# Magnesium-doped crystals: substitution energy and distance to the site's neighbours

Here we collect calculated values of the substitution energy and distance to the site's neighbours for 15 magnesium-doped crystals. Every value comes from PET-OMat-S calculations run in UPET 0.3.1.

```json
[
  {"crystal": "InBi2SbTe4S2", "crystal structure": "–", "defect": "Mg-doped, sheet, cell of 20 atoms", "substitution energy (eV)": -1.0, "mean distance to neighbours (Å)": 2.9308},
  {"crystal": "ZnAl2", "crystal structure": "P-3m1", "defect": "Mg-doped, −3% biaxial strain in the (0001) plane, cell of 27 atoms", "substitution energy (eV)": 0.0, "mean distance to neighbours (Å)": 2.8468},
  {"crystal": "Ti3Al5Co4", "crystal structure": "Pm", "defect": "Mg-doped, cell of 24 atoms", "substitution energy (eV)": 1.1, "mean distance to neighbours (Å)": 2.7473},
  {"crystal": "GaIn3P4", "crystal structure": "Pmm2", "defect": "Mg-doped, +1.5% biaxial strain in the (001) plane, cell of 32 atoms", "substitution energy (eV)": -0.2, "mean distance to neighbours (Å)": 2.5407},
  {"crystal": "Au2PbP2", "crystal structure": "Cmcm", "defect": "Mg-doped, cell of 30 atoms", "substitution energy (eV)": 0.0, "mean distance to neighbours (Å)": 2.5403},
  {"crystal": "LiCl", "crystal structure": "rock salt", "defect": "Mg-doped, cell of 32 atoms", "substitution energy (eV)": 2.2, "mean distance to neighbours (Å)": 2.5374},
  {"crystal": "Li6CoCl8", "crystal structure": "Fm-3m", "defect": "Mg-doped, cell of 30 atoms", "substitution energy (eV)": -0.1, "mean distance to neighbours (Å)": 2.5130},
  {"crystal": "K2SnAs2S6", "crystal structure": "P-3", "defect": "Mg-doped, cell of 33 atoms", "substitution energy (eV)": -0.7, "mean distance to neighbours (Å)": 2.4817},
  {"crystal": "Zn3Cd2S5", "crystal structure": "R3m", "defect": "Mg-doped, cell of 30 atoms", "substitution energy (eV)": -1.3, "mean distance to neighbours (Å)": 2.4781},
  {"crystal": "TiWC", "crystal structure": "P3m1", "defect": "Mg-doped, cell of 27 atoms", "substitution energy (eV)": 2.4, "mean distance to neighbours (Å)": 2.2131},
  {"crystal": "NaLiTa2O6", "crystal structure": "R3", "defect": "Mg-doped, cell of 40 atoms", "substitution energy (eV)": -0.4, "mean distance to neighbours (Å)": 2.1708},
  {"crystal": "LiNbO3", "crystal structure": "R-3", "defect": "Mg-doped, cell of 40 atoms", "substitution energy (eV)": -1.2, "mean distance to neighbours (Å)": 2.1445},
  {"crystal": "LiTaO3", "crystal structure": "R3c", "defect": "Mg-doped, cell of 40 atoms", "substitution energy (eV)": -0.6, "mean distance to neighbours (Å)": 2.1124},
  {"crystal": "SiC", "crystal structure": "zinc blende", "defect": "Mg-doped, cell of 54 atoms", "substitution energy (eV)": 4.0, "mean distance to neighbours (Å)": 2.0982},
  {"crystal": "Zn3CdO4", "crystal structure": "Pm", "defect": "Mg-doped, cell of 32 atoms", "substitution energy (eV)": -2.4, "mean distance to neighbours (Å)": 2.0099}
]
```

We find no clear pattern linking the distance to the site's neighbours to the substitution energy in this set. Of the crystals in the table, 4 contain oxygen. Their distance to the site's neighbours averages 2.1094 Å, against 2.5389 Å for the others. The distance to the site's neighbours ranges from 2.0099 Å for Mg-doped Zn3CdO4 up to 2.9308 Å for Mg-doped InBi2SbTe4S2.